### Computed mean nearest-neighbour distance and lattice parameter c of crystals of space group P-1

This table covers 11 crystals of space group P-1. Their mean nearest-neighbour distance and lattice parameter c were obtained from calculations with CHGNet 0.3.0 in the chgnet package.

```
crystal     mean nearest-neighbour distance (Å)  c (Å)
LiMnO2                                     2.00  5.114
SiGe2SnO8                                  1.86  5.333
NaMnO2                                     2.07  5.613
ZrHfTi2O8                                  1.99  5.679
TaNbV2O8                                   2.00  5.687
TaNb2VO8                                   2.02  5.744
MnCuO2                                     1.87  5.884
AlCu                                       2.48  6.489
TaVO5                                      1.83  6.679
AlPbH2O2F3                                 1.49  7.006
Al2Fe3Si3                                  2.31  7.423
```

The table shows no clear relation between the lattice parameter c and the mean nearest-neighbour distance.